Calculations with SevenNet-l3i5 in SevenNet supplied the elastic constant C12, density and Young's modulus of the 7 crystals that contain oxygen shown in the table.

| crystal | structure | C12 (GPa) | density (g/cm³) | Young's modulus (GPa) |
|---|---|---|---|---|
| W2MoO9 | P-3m1 | 107 | 5.9 | 284 |
| LaTaS2O2 | R-3m | 113 | 6.4 | 106 |
| Ta2ZnO6 | P4_2/mnm | 152 | 8.1 | 201 |
| ZnCd2CuO4 | P3m1 | 95 | 6.0 | 55 |
| Mg2ZnCuO4 | P4mm | 84 | 5.2 | 170 |
| TiMnPb2O6 | P4/mmm | 108 | 8.3 | 201 |
| Lu2GaInO6 | R3 | 136 | 8.3 | 173 |

On the whole, the density increases with the elastic constant C12, though the trend admits exceptions. Ta2ZnO6 has a higher elastic constant C12 than TiMnPb2O6 (152 GPa against 108 GPa), yet its density is lower, at 8.1 g/cm³ against 8.3 g/cm³.